For 9 point defects in crystals that contain molybdenum, the distance to the site's neighbours and change in volume per atom were calculated with PET-OMat-S using UPET 0.3.1, and the values are given below.

```
crystal     crystal structure                      defect  mean distance to neighbours (Å)  change in volume (%)
MoSi4C5                  P3m1   N-doped, cell of 40 atoms                           2.0059                  -0.4
HfMoN2                    P-6                    16.7% Zr                           2.1343                   0.2
WMo3N4                  P-3m1  Ru-doped, cell of 32 atoms                           2.2272                  -0.1
MoB2                   P6/mmm                    5.56% Nb                           2.4261                   0.4
W3MoSi8                  Cmmm  Ga-doped, cell of 36 atoms                           2.6567                   0.5
MoGe2                  I4/mmm   W-doped, cell of 27 atoms                           2.7330                   0.0
W2Mo3Si3                 Ibam                    8.33% Bi                           2.7352                   3.3
W5Mo                     Cmmm                      20% Ta                           2.7976                   1.8
Zr2Mo2SiC3             P6_3mc                      25% Al                           2.9192                   0.8
```

The smallest distance to the site's neighbours was calculated for N-doped MoSi4C5 and the largest for Zr2Mo2SiC3 with 25% Al, with values of 2.0059 Å and 2.9192 Å respectively. Crystals with a larger change in volume per atom tend to have a larger distance to the site's neighbours as well. An exception is found in MoB2 with 5.56% Nb and W-doped MoGe2: the change in volume per atom of MoB2 with 5.56% Nb is larger (0.4 % against 0.0 %), yet its distance to the site's neighbours is smaller (2.4261 Å against 2.7330 Å).